**Calculated formation energy and maximum atomic spin moment of crystals of space group R3m that contain tungsten**

For 7 crystals of space group R3m that contain tungsten we computed the formation energy and maximum atomic spin moment at the PBEsol level in VASP. The results are given in the following table. Unlike the other columns, the mean atomic mass is simply worked out from the formula.

| crystal | formation energy (eV/atom) | max. spin moment of an atom (μB) | mean atomic mass (u) |
|---|---|---|---|
| AlWMo3S8 | −0.899 | 0.1 | 58 |
| Co7W3Mo3 | −0.075 | 0.9 | 96 |
| Nb2Co7WMo3 | −0.114 | 0.9 | 82 |
| V2Ni9W | −0.161 | 0.6 | 68 |
| HfTiWC | −0.222 | 0.2 | 106 |
| Ti3Co8W | −0.254 | 0.0 | 67 |
| TiNbCo8W2 | −0.145 | 0.4 | 82 |

The maximum atomic spin moment and the formation energy mostly move together here. A crystal with a larger maximum atomic spin moment usually also has a higher formation energy. The trend does not hold for AlWMo3S8 and Ti3Co8W. The maximum atomic spin moment is 0.1 μB for AlWMo3S8 and 0.0 μB for Ti3Co8W, while the formation energy is −0.899 eV/atom for AlWMo3S8, which is lower than the −0.254 eV/atom of Ti3Co8W. On average, the maximum atomic spin moment is 0.2 μB for the 3 crystals that contain titanium and 0.6 μB for all others.

Whether all of these crystals can be made is not something these calculations show, and a few exist only on paper.